## Calculated minimum direct gaps of crystals that contain niobium

The table lists the minimum direct gaps of 8 crystals that contain niobium, calculated with MS2 in VASP 6.6.1. The crystal structures were relaxed beforehand with PBE. The column of mean atomic mass derives from composition alone.

```
crystal    structure  minimum direct gap (eV)  mean atomic mass (u)
LaLuNb2O8         C2                    3.904                 52.31
TaNbO5        Pmn2_1                    3.064                 50.55
K2TaNbO6         R3m                    2.438                 44.80
LiNbO3        P4/mbm                    2.217                 29.57
TaNbSe5       Pmn2_1                    0.810                 95.53
LiNbO3          Cmcm                    3.572                 29.57
LaYNb2O8          C2                    3.967                 45.13
YNbO4         I4_1md                    3.136                 40.97
```

LaYNb2O8 shows the largest minimum direct gap of the set, 3.967 eV, and TaNbSe5 the smallest, 0.810 eV. The mean atomic mass and the minimum direct gap show no evident connection here.